Calculated values of densities of states near the Fermi level for crystals of two elements

The table lists the densities of states near the Fermi level of 10 crystals of two elements, which we calculate with HSE06 in VASP. A relaxation with r2SCAN provides the crystal structures for these calculations. Unlike the other columns, the mean atomic mass follows directly from the formula.

| crystal | structure | DOS within 0.2 eV of the Fermi level (states/eV per atom) | mean atomic mass (u) |
|---|---|---|---|
| SiC | NiAs type | 0.0 | 20 |
| TiO | P-62m | 0.1 | 32 |
| AlAs | NiAs type | 0.1 | 51 |
| YP | CsCl type | 0.2 | 60 |
| In2Ru | Fddd | 0.1 | 110 |
| TiAu | CsCl type | 0.5 | 122 |
| Nb3Au2 | I4/mmm | 0.5 | 135 |
| TaMo | Cmmm | 0.6 | 138 |
| LuTe | WC type | 0.7 | 151 |
| HfTe | NiAs type | 0.2 | 153 |

- The density of states near the Fermi level is highest for LuTe, at 0.7 states/eV per atom, and lowest for SiC, at 0.0 states/eV per atom.
- Crystals with a higher density of states near the Fermi level mostly have a higher mean atomic mass as well.
- TiAu and HfTe go against this tendency: TiAu has the higher density of states near the Fermi level (0.5 states/eV per atom against 0.2 states/eV per atom), yet its mean atomic mass is lower, 122 u against 153 u.